# On the surface energy and mean nearest-neighbour distance of films with (11-20) faces

For 18 films with (11-20) faces, the surface energy and mean nearest-neighbour distance were calculated with PET-OMAD-S in UPET, and the results are collected in the following table.

\begin{tabular}{lrrrr}
\hline
crystal & crystal structure & film & surface energy (J/m²) & mean nearest-neighbour distance (Å) \\
\hline
GaBP2(11-20) & P3m1 & 3.5 Å & 0.62 & 1.962 \\
Si3Ge2Sn2C3(11-20) & R3m & 7.3 Å & 0.98 & 2.033 \\
Ta2C(11-20) & CdI2 type & 6.2 Å & 3.64 & 2.115 \\
Li4Ag2PbBi(11-20) & R3m & 9.4 Å & 0.49 & 2.763 \\
TaNbCN(11-20) & R3m & 4.7 Å & 3.02 & 2.129 \\
Hg2AsI(11-20) & R3m & 6.7 Å & 0.09 & 2.591 \\
ScInN2(11-20) & P3m1 & 7.1 Å & 1.51 & 2.051 \\
CuAg(11-20) & R-3m & 8.3 Å & 1.35 & 2.567 \\
CdHgTeS(11-20) & R3m & 8.9 Å & 0.16 & 2.554 \\
B2PN(11-20) & R3m & 4.3 Å & 1.14 & 1.609 \\
In3Sb2As(11-20) & P3m1 & 9.0 Å & 0.41 & 2.724 \\
Al3GaPN3(11-20) & P3m1 & 6.6 Å & 1.10 & 1.901 \\
AlGa2InAs4(11-20) & R3m & 10.3 Å & 0.60 & 2.466 \\
AuPd(11-20) & R-3m & 9.8 Å & 1.59 & 2.735 \\
Zr(11-20) & hcp & 11.1 Å & 1.79 & 3.051 \\
LuCuIN(11-20) & P3m1 & 5.6 Å & 0.77 & 2.092 \\
GaAlSb2(11-20) & R3m & 8.8 Å & 0.56 & 2.646 \\
Si3GeSnC3(11-20) & P3m1 & 8.5 Å & 1.03 & 1.951 \\
\hline
\end{tabular}

No clear relation between the surface energy and the mean nearest-neighbour distance can be discerned in this table. The largest mean nearest-neighbour distance in the table is found for Zr(11-20) (3.051 Å), and the smallest mean nearest-neighbour distance for B2PN(11-20) (1.609 Å).